The following values are calculated, not measured: density, mean nearest-neighbour distance and formation energy for 11 crystals of space group P3m1, obtained with PBEsol in VASP. For clarity, the mean atomic mass is derived from the formula and is not a calculated result.

| crystal | density (g/cm³) | mean nearest-neighbour distance (Å) | mean atomic mass (u) | formation energy (eV/atom) |
|---|---|---|---|---|
| NiCuPt | 13.993 | 2.513 | 105.77 | -0.015 |
| AgAu6Sn5 | 12.372 | 2.845 | 156.94 | 0.041 |
| ZrTaWC3 | 12.153 | 2.216 | 82.01 | -0.522 |
| InCuAg | 9.289 | 2.687 | 95.41 | 0.147 |
| TiNb4VN6 | 7.697 | 2.135 | 46.21 | -1.324 |
| SrPbO3 | 7.692 | 2.283 | 68.56 | -1.673 |
| Al2WMoN4 | 7.323 | 1.900 | 48.72 | -0.739 |
| Ti3Al2Mo3C4 | 6.078 | 2.206 | 44.45 | -0.534 |
| CeScO3 | 5.970 | 2.168 | 46.61 | -3.379 |
| MgCdSn2O4 | 5.610 | 2.145 | 54.77 | -1.334 |
| Ga3Sb2P | 5.218 | 2.497 | 80.61 | -0.146 |

As a rule, though not without exceptions, a larger mean nearest-neighbour distance goes together with a higher mean atomic mass in this table. An exception is Ti3Al2Mo3C4: its mean nearest-neighbour distance (2.206 Å) is larger than that of Al2WMoN4 (1.900 Å), yet its mean atomic mass (44.45 u) is lower than that of Al2WMoN4 (48.72 u). The mean nearest-neighbour distance ranges from 1.900 Å for Al2WMoN4 to 2.845 Å for AgAu6Sn5.